Crystals of space group P2/m, computed lattice parameter b, maximum zone-centre phonon frequency without LO shift and minimum optical phonon frequency

The table lists lattice parameter b, maximum zone-centre phonon frequency without LO shift and minimum optical phonon frequency for 11 crystals of space group P2/m, calculated with rVV10 in the unnamed code. Mean atomic mass follows directly from composition and needs no calculation.

```
crystal     mean atomic mass (u)   b (Å)  max. phonon at Γ, no LO shift (cm⁻¹)  min. optical phonon at Γ (cm⁻¹)
SiSeS                       46.4  3.4418                                 489.0                              115
CrPtS4                      62.6  3.5494                                 317.4                              106
ZrWS4                       67.2  3.4592                                 349.4                               78
GeSeS                       61.2  3.5884                                 315.5                               75
SnSeS                       76.6  3.8393                                 281.2                               60
PtWTe4                     148.2  3.8477                                 175.1                               48
HfSnS4                      70.9  3.6910                                 313.8                               38
IrOsTe4                    148.8  3.9692                                 159.5                              -55
HfPtS4                      83.6  3.6516                                 332.2                              -69
ZrPt3Se4S4                  93.4  3.7084                                 322.9                             -109
NbPt3Se4S4                  93.5  3.6577                                 321.1                             -118
```

- Of all entries, SiSeS shows the highest minimum optical phonon frequency (115 cm⁻¹) and NbPt3Se4S4 the lowest (-118 cm⁻¹).
- Crystals with a higher mean atomic mass mostly have a lower minimum optical phonon frequency.
- Compare PtWTe4 and HfPtS4: mean atomic mass is 148.2 u and 83.6 u, minimum optical phonon frequency is 48 cm⁻¹ and -69 cm⁻¹. So PtWTe4 has the higher mean atomic mass but the higher minimum optical phonon frequency.
- Likewise, IrOsTe4 does not follow the tendency when set against ZrPt3Se4S4. Its mean atomic mass is higher (148.8 u compared with 93.4 u), and still its minimum optical phonon frequency is higher (-55 cm⁻¹ compared with -109 cm⁻¹).
- PtWTe4 (148.2 u) and IrOsTe4 (148.8 u) are close in mean atomic mass, yet their minimum optical phonon frequency is 48 cm⁻¹ and -55 cm⁻¹.

In the phonon frequency table, a negative value marks an imaginary frequency, so the structure is not stable as given.